### Results for crystals that contain calcium: density of states near the Fermi level and mean nearest-neighbour distance

For 6 crystals that contain calcium, the table lists density of states near the Fermi level and mean nearest-neighbour distance. These are calculated values, obtained with PBE+D4 in CP2K. Just to be clear, the mean atomic masses are not computed results but are simply derived from the formulae.

```
crystal      structure  DOS within 0.2 eV of the Fermi level (states/eV per atom)  mean nearest-neighbour distance (Å)  mean atomic mass (u)
CaLiAlAs2         Pmmm                                                        0.5                                 2.65                    45
CaAl2      cubic Laves                                                        0.4                                 2.97                    31
CaCuTeO           Pmmm                                                        0.4                                 2.38                    62
CaAlCuAs2         Pmmm                                                        0.4                                 2.62                    56
CaAlAgAs2         Pmmm                                                        0.3                                 2.69                    65
CaIn2BiP        P6_3mc                                                        0.1                                 2.83                   102
```

CaLiAlAs2 has the highest density of states near the Fermi level in the table, at 0.5 states/eV per atom, and CaIn2BiP the lowest, at 0.1 states/eV per atom. The table suggests that the density of states near the Fermi level tends to be lower in crystals whose mean atomic mass is higher, at least as a rule. The trend breaks down for CaLiAlAs2 and CaAl2. Although CaLiAlAs2 has the higher mean atomic mass of the two (45 u and 31 u), its density of states near the Fermi level is higher than that of CaAl2 (0.5 states/eV per atom and 0.4 states/eV per atom).